## Calculated density and mean nearest-neighbour distance of crystals of four elements

The table below gives calculated values of the density and mean nearest-neighbour distance for 17 crystals of four elements. All calculations used r2SCAN as implemented in the unnamed code.

| crystal | structure | density (g/cm³) | mean nearest-neighbour distance (Å) |
|---|---|---|---|
| AlGePbH | P3m1 | 6.6 | 2.11 |
| Sc2Ga3InN6 | Cm | 6.2 | 2.02 |
| Ti3Ni3SiGe2 | P-62m | 6.8 | 2.44 |
| Ti3Mo3SiGe2 | P-62m | 7.2 | 2.56 |
| Cs2AuSbI6 | P4/mmm | 5.1 | 3.20 |
| NbSn2BiO6 | Amm2 | 6.4 | 2.03 |
| LaLu3Al4O12 | Im-3m | 8.0 | 1.99 |
| Ba2SrZr3O9 | Pmm2 | 5.9 | 2.25 |
| RbKBa5Sr | Amm2 | 2.7 | 4.48 |
| Ti3Al2RuN2 | P3m1 | 5.2 | 2.24 |
| CaZr2PbO6 | Cmmm | 6.4 | 2.19 |
| SrNiSO2 | Cmcm | 4.6 | 2.09 |
| SnPb3Se2S2 | Pmmm | 7.2 | 3.01 |
| Li2CdSiTe4 | I-42m | 4.5 | 2.62 |
| ZrTiSi3Ge | C222 | 5.2 | 2.62 |
| Hf4Ti3IrSi8 | Pm | 8.4 | 2.52 |
| NiPtRh2Pb8 | P422 | 13.1 | 2.90 |

Of all entries, RbKBa5Sr has the largest mean nearest-neighbour distance (4.48 Å) and LaLu3Al4O12 the smallest (1.99 Å). The density and the mean nearest-neighbour distance do not appear to be related in any systematic way here.